**Band gaps of crystals of three elements from calculation**

The table below lists the band gaps of 9 crystals of three elements, calculated at the HSE12 level with VASP 6.6.1. Structural relaxation preceded these calculations and was done with HSE06. The mean atomic mass requires no calculation, as it is fixed by the chemical formula.

```
crystal    structure  band gap (eV)  mean atomic mass (u)
AuSbTe          C2/c            0.9                   149
Ge2Bi2Te5         Cm            0.5                   133
CsIBr2          R-3m            3.4                   105
Ga2TeSe2          P1            2.3                    85
Ge2Bi2S5          Cm            1.2                    80
CdSiAs2        I-42d            1.8                    73
Al2TeSe2          P1            3.2                    68
GaHO2           Pnma            6.0                    26
TiSiO4        P6_3mc            6.5                    23
```

A lower mean atomic mass is mostly found in crystals whose band gap is larger. This trend does not hold for every pair, however. Of CsIBr2 and CdSiAs2, CsIBr2 has the larger band gap (3.4 eV against 1.8 eV), yet its mean atomic mass (105 u) is higher than that of CdSiAs2 (73 u).